Calculations with PET-OMat-S in UPET were performed for 13 crystals of space group R3m, and the resulting volume per atom and density are collected in the table below.

| crystal | volume per atom (Å³) | density (g/cm³) |
|---|---|---|
| GeSnC12 | 8.0 | 4.957 |
| SiC3 | 8.2 | 3.250 |
| Al2InB2N5 | 9.7 | 4.444 |
| TaNb2VN4 | 10.6 | 9.309 |
| ZrTiVC2 | 12.6 | 5.639 |
| BaSrTi2O6 | 13.0 | 5.341 |
| Al3CoN | 13.0 | 3.936 |
| ScGaN2 | 13.3 | 4.459 |
| ZrVSiC | 13.9 | 5.444 |
| Hf2CoNiSi2 | 16.1 | 9.147 |
| Si7Pb | 22.6 | 3.716 |
| AlGa3Sb4 | 30.1 | 4.992 |
| NaGeI3 | 47.6 | 3.325 |

- The density ranges from 3.250 g/cm³ for SiC3 to 9.309 g/cm³ for TaNb2VN4.
- The volume per atom and the density do not appear to be related in any clear way here.
- The density is obtained as the mean atomic mass divided by the volume per atom. With the mass in u and the volume in Å³, the quotient is multiplied by 1.6605 to give g/cm³.
- For the 3 crystals that contain vanadium, the mean density is 6.797 g/cm³. For the remaining crystals it is 4.757 g/cm³.